**Density, volume per atom and effective hole mass of crystals of four elements**

For 7 crystals of four elements, the table gives the density, volume per atom and effective hole mass as calculated with SOGGA11. The calculations were run in VASP 6.6.1.

| crystal | density (g/cm³) | volume per atom (Å³) | hole mass (mₑ) |
|---|---|---|---|
| CaAlPO (P6_3mc) | 2.6 | 18.20 | 0.398 |
| Mg2GeSnP4 (I-4) | 3.2 | 23.52 | 0.279 |
| CaAlAsO (P6_3mc) | 3.4 | 19.35 | 0.324 |
| Be2GeSnP4 (I-4) | 3.7 | 18.52 | 0.236 |
| CaAlSbO (P6_3mc) | 3.7 | 22.74 | 0.280 |
| CaAlBiO (P6_3mc) | 5.1 | 23.65 | 0.181 |
| Zn2GeSnAs4 (I-4) | 5.4 | 24.06 | 0.067 |

The smallest effective hole mass belongs to Zn2GeSnAs4, at 0.067 mₑ. The largest belongs to CaAlPO, at 0.398 mₑ. On the whole, the density tends to be lower where the effective hole mass is larger. This does not hold for CaAlAsO and Mg2GeSnP4. Although CaAlAsO has a larger effective hole mass, 0.324 mₑ against 0.279 mₑ, its density of 3.4 g/cm³ is higher than the 3.2 g/cm³ of Mg2GeSnP4. In the series CaAlPO 0.398 mₑ, CaAlAsO 0.324 mₑ, CaAlSbO 0.280 mₑ, CaAlBiO 0.181 mₑ, only one element changes, moving down a group of the periodic table, and the effective hole mass falls at every step.